### Values of longitudinal speed of sound and shear modulus for a set of crystals of space group Fm-3m

For 13 crystals of space group Fm-3m, I calculated the longitudinal speed of sound and shear modulus with PET-OMAD-S in UPET, and the results are in the table below.

| crystal | longitudinal speed of sound (km/s) | shear modulus (GPa) |
|---|---|---|
| Rb2NbVO6 | 7.68 | 116.36 |
| Ba2TiNbO6 | 6.88 | 103.28 |
| RbKW2O6 | 6.83 | 123.51 |
| Sc6In2CN | 6.59 | 82.84 |
| RbKMg2F6 | 6.04 | 45.28 |
| Sr6ZrO8 | 5.83 | 54.99 |
| TaMo3 | 5.36 | 84.35 |
| W3Mo | 5.04 | 112.80 |
| TaV3 | 4.28 | 10.59 |
| Li3Sb | 4.26 | 22.62 |
| ZnPt6Sn | 4.15 | 70.55 |
| TaNb3 | 4.09 | 20.84 |
| Cs2InAgCl6 | 3.40 | 12.15 |

Of all the crystals here, RbKW2O6 has the highest shear modulus (123.51 GPa) and TaV3 the lowest (10.59 GPa). Broadly speaking, a crystal with a higher longitudinal speed of sound also has a higher shear modulus, but the pattern is not strict. Compare Sc6In2CN with W3Mo. The longitudinal speed of sound of Sc6In2CN is higher (6.59 km/s against 5.04 km/s), and still its shear modulus of 82.84 GPa is lower than that of W3Mo, which is 112.80 GPa.

One caveat: calculations like these can't show that every crystal here can be made, and some exist only on paper.